In the table that follows, 7 crystals that contain chlorine are listed together with their band gap and net spin moment per atom, as calculated with LDA in GPAW 26.7.0. Relaxation of the crystal structures had been carried out with r2SCAN before the present calculations were made. Unlike the other quantities, the mean atomic mass follows from the formula and is not a calculated result.

| crystal | structure | mean atomic mass (u) | band gap (eV) | net moment per atom (μB) |
|---|---|---|---|---|
| Tl2MoCl6 | Fm-3m | 79.71 | 0.00 | 0.22 |
| Rb2ZnNiCl6 | P-3m1 | 50.77 | 0.95 | 0.20 |
| KMnAgCl6 | P312 | 46.07 | 0.64 | 0.33 |
| K3MoCl6 | Fm-3m | 42.59 | 1.05 | 0.30 |
| KMnCuCl6 | P312 | 41.14 | 0.00 | 0.33 |
| KLiMnCl6 | P312 | 34.85 | 1.50 | 0.33 |
| MnH4Cl2O2 | C2/m | 17.99 | 1.30 | 0.56 |

At one end of the range lies MnH4Cl2O2, with a net spin moment per atom of 0.56 μB, and at the other end lies Rb2ZnNiCl6, with a net spin moment per atom of 0.20 μB. Crystals with a higher mean atomic mass tend to have a smaller net spin moment per atom.

Comparison of Tl2MoCl6 with Rb2ZnNiCl6 shows a departure from this pattern. The mean atomic mass of Tl2MoCl6 is higher (79.71 u compared with 50.77 u), whereas its net spin moment per atom is larger (0.22 μB compared with 0.20 μB). Averaged over the 4 crystals that contain manganese, the net spin moment per atom amounts to 0.39 μB. For the rest of the table the corresponding mean is 0.24 μB.